### Computed formation energies for a set of crystals of two elements

For 8 crystals of two elements we collect here the formation energies, obtained from calculations with PBEsol in VASP. The mean atomic mass column needs no calculation, since it is fixed by the formula of each crystal.

| crystal | mean atomic mass (u) | formation energy (eV/atom) |
|---|---|---|
| Al6S7 (P2_1/m) | 30 | -0.870 |
| CdN4 (C2/m) | 34 | 0.473 |
| Li3Pt (Fm-3m) | 54 | -0.355 |
| CoAs (wurtzite) | 67 | 0.017 |
| Mo5As4 (I4/m) | 87 | -0.322 |
| Cd3Se4 (C2/m) | 93 | -0.368 |
| In3Sn (Cm) | 116 | 0.076 |
| CdTe (P3_121) | 120 | -0.297 |

The mean atomic mass does not follow the formation energy in any recognisable way across this set. In this set, no crystal exceeds CdN4 in formation energy (0.473 eV/atom), and none falls below Al6S7 (-0.870 eV/atom).